Below are band gap, ionisation energy and electron affinity of 15 films that contain oxygen. All values come from LDA calculations run in CP2K 2026.2. The crystal structures had been relaxed with r2SCAN before these calculations.

```
crystal        crystal structure    film  band gap (eV)  ionisation energy (eV)  electron affinity (eV)
TiGeO4(100)              P-42_1m   4.6 Å          2.878                   8.393                     5.5
NaIO4(001)                I4_1/a  11.4 Å          2.395                   8.359                     6.0
CaMoO4(001)               I4_1/a   5.7 Å          3.540                   7.663                     4.1
LaVO4(110)              I4_1/amd  10.5 Å          2.763                   7.357                     4.6
CdHClO(11-20)             P6_3mc   9.1 Å          2.707                   7.230                     4.5
ZnSnO3(0001)                 R-3  18.7 Å          1.607                   7.217                     5.6
GeO2(001)                 rutile   4.3 Å          0.511                   6.984                     6.5
In2O3(010)                  Pbcn   5.5 Å          0.616                   6.667                     6.1
Ti2N2O(010)                   Cc   7.7 Å          1.618                   6.625                     5.0
ScInO3(0001)                 R-3  19.1 Å          2.859                   6.564                     3.7
ZrO2(110)               I4_1/amd   7.1 Å          3.147                   6.236                     3.1
MgTiO3(0001)                 R-3  18.5 Å          3.532                   6.014                     2.5
MgO(10-10)              wurtzite  14.3 Å          2.628                   5.524                     2.9
La2SO2(11-20)              P-3m1   8.0 Å          2.329                   4.332                     2.0
LaSO(110)                   Cmce   8.0 Å          1.788                   3.841                     2.1
```

Of all entries, GeO2(001) has the largest electron affinity at 6.5 eV, while La2SO2(11-20) has the smallest at 2.0 eV. Crystals with a higher ionisation energy mostly have a larger electron affinity. The comparison between CaMoO4(001) and In2O3(010) breaks the pattern. The ionisation energy is 7.663 eV for CaMoO4(001) and 6.667 eV for In2O3(010), but the electron affinity of CaMoO4(001), 4.1 eV, is smaller than the 6.1 eV found for In2O3(010). Likewise, TiGeO4(100) has a higher ionisation energy than GeO2(001) (8.393 eV against 6.984 eV) while its electron affinity (5.5 eV) is smaller than that of GeO2(001) (6.5 eV).